# Density of states near the Fermi level and work function across films with (100) faces

I ran 9 films with (100) faces through SIESTA at the PBE level. The table gives their density of states near the Fermi level and work function. I didn't relax the structures with the method used here. They had been relaxed with PBEsol beforehand.

| crystal | crystal structure | film | DOS within 0.2 eV of the Fermi level (states/eV per atom) | work function (eV) |
|---|---|---|---|---|
| Ti2W3(100) | C2/m | 6.4 Å | 1.23 | 4.0 |
| ScAu2(100) | I4/mmm | 5.3 Å | 0.76 | 3.5 |
| V2Al5(100) | P4/mbm | 4.5 Å | 1.39 | 3.8 |
| GaCoAgSb(100) | Pmn2_1 | 7.8 Å | 0.81 | 4.1 |
| NiCu2Sn(100) | Pmn2_1 | 6.4 Å | 0.53 | 4.5 |
| ScTaB2(100) | Pmn2_1 | 7.8 Å | 0.43 | 3.2 |
| Hf5NbN6(100) | C2/m | 9.5 Å | 0.50 | 3.1 |
| Pt2SiGe(100) | Pmn2_1 | 5.4 Å | 0.44 | 4.7 |
| ZrAl3(100) | I4/mmm | 8.0 Å | 0.51 | 4.0 |

The highest density of states near the Fermi level in the table belongs to V2Al5(100) (1.39 states/eV per atom). The lowest belongs to ScTaB2(100) (0.43 states/eV per atom). Work function and density of states near the Fermi level don't seem related here. Neither one tells you much about the other.